# Calculated longitudinal speed of sound, transverse speed of sound and Poisson's ratio of crystals that contain tungsten

This table holds calculated longitudinal speed of sound, transverse speed of sound and Poisson's ratio for 9 crystals that contain tungsten. The calculations used PBEsol as implemented in the unnamed code.

```
crystal   structure  longitudinal speed of sound (km/s)  transverse speed of sound (km/s)  Poisson's ratio
NbW2CN2        Amm2                                 7.2                             4.158            0.246
VWO4          I-4m2                                 6.8                             3.908            0.255
Ta2W3C5       P-6m2                                 6.7                             3.901            0.239
Ta2WCN2          Pm                                 6.3                             3.560            0.265
WGeC2           R3m                                 5.9                             3.119            0.305
TiIr2WO8       Immm                                 6.3                             2.887            0.367
CuIrW2         Pmm2                                 5.1                             2.574            0.327
TiWO4          Imm2                                 5.1                             2.524            0.335
TaW            Cmmm                                 4.5                             2.111            0.358
```

Where the longitudinal speed of sound is higher, the transverse speed of sound is usually higher too. TiIr2WO8 runs against this: its longitudinal speed of sound is higher than that of WGeC2 (6.3 km/s against 5.9 km/s), yet its transverse speed of sound is lower (2.887 km/s against 3.119 km/s). The highest transverse speed of sound belongs to NbW2CN2, at 4.158 km/s. The lowest transverse speed of sound belongs to TaW, at 2.111 km/s.